Calculations with PET-MAD-S 1.6, carried out in UPET, provided the mean nearest-neighbour distance and surface energy of the 9 films with (010) faces that contain germanium given in the table.

| crystal | crystal structure | film | mean nearest-neighbour distance (Å) | surface energy (J/m²) |
|---|---|---|---|---|
| YGe(010) | Cmcm | 10.8 Å | 2.84 | 1.0 |
| WMoSi2Ge2(010) | Amm2 | 6.9 Å | 2.56 | 1.9 |
| W2Si3Ge(010) | Amm2 | 9.2 Å | 2.55 | 2.0 |
| VW2Si4Ge2(010) | Fmmm | 12.0 Å | 2.55 | 1.8 |
| PtIrGe2(010) | Pmc2_1 | 12.6 Å | 2.43 | 1.8 |
| NiGe(010) | Pnma | 7.0 Å | 2.31 | 1.6 |
| MgGeP2(010) | Pna2_1 | 4.1 Å | 2.29 | 0.6 |
| Si4Ge3C(010) | Cm | 3.7 Å | 2.09 | 0.9 |
| Si2GeN4(010) | P2_1/m | 5.9 Å | 1.68 | 2.6 |

The mean nearest-neighbour distance is largest for YGe(010) (2.84 Å) and smallest for Si2GeN4(010) (1.68 Å). Within this set, the surface energies and mean nearest-neighbour distances show no evident correlation.